We calculated density of states near the Fermi level, distance to the site's neighbours and change in volume per atom for 9 point defects in crystals that contain rhodium. The runs used PBE in the unnamed plane-wave code. Results are in the table.

\begin{tabular}{lrrrrr}
\hline
crystal & crystal structure & defect & DOS within 0.4 eV of the Fermi level (states/eV per atom) & mean distance to neighbours (Å) & change in volume (\%) \\
\hline
Al5Rh2 & P6\_3/mmc & Ni-doped, cell of 28 atoms & 0.21 & 2.483 & -1.31 \\
Al6CoRh3Ru2 & Pmmm & 8.33\% Fe & 0.36 & 2.580 & -0.30 \\
Co2NiRh & Pmm2 & 12.5\% Ru & 1.22 & 2.592 & 1.84 \\
LiRh2Si2 & P4/mbm & Ge-doped, cell of 30 atoms & 0.27 & 2.645 & 0.79 \\
CoRh & R-3m & Ag-doped, cell of 32 atoms & 1.36 & 2.680 & 0.86 \\
CaRh2 & cubic Laves & Pt-doped, cell of 24 atoms & 0.98 & 2.701 & 0.32 \\
Li2Ga4PtRh & R-3m & 25\% Pd, +2\% biaxial strain in the (0001) plane & 0.30 & 2.710 & 0.25 \\
RhRu5 & Pmm2 & 12.5\% Ag & 0.94 & 2.743 & 0.49 \\
RhRu3 & P-6m2 & 16.7\% Au, −0.5\% biaxial strain in the (0001) plane & 1.09 & 2.812 & 3.13 \\
\hline
\end{tabular}

Crystals with a higher density of states near the Fermi level mostly have a larger change in volume per atom as well. Al6CoRh3Ru2 with 8.33% Fe and Ge-doped LiRh2Si2 do not fit. With 0.36 states/eV per atom against 0.27 states/eV per atom, Al6CoRh3Ru2 with 8.33% Fe has the higher density of states near the Fermi level. Its change in volume per atom, −0.30 %, is nonetheless smaller than that of Ge-doped LiRh2Si2, 0.79 %.

Ag-doped CoRh and RhRu3 with 16.7% Au are another exception. Ag-doped CoRh has the higher density of states near the Fermi level (1.36 states/eV per atom against 1.09 states/eV per atom), but its change in volume per atom is smaller (0.86 % against 3.13 %). The change in volume per atom of RhRu3 with 16.7% Au is the largest in the set (3.13 %). The change in volume per atom of Ni-doped Al5Rh2 is the smallest (−1.31 %).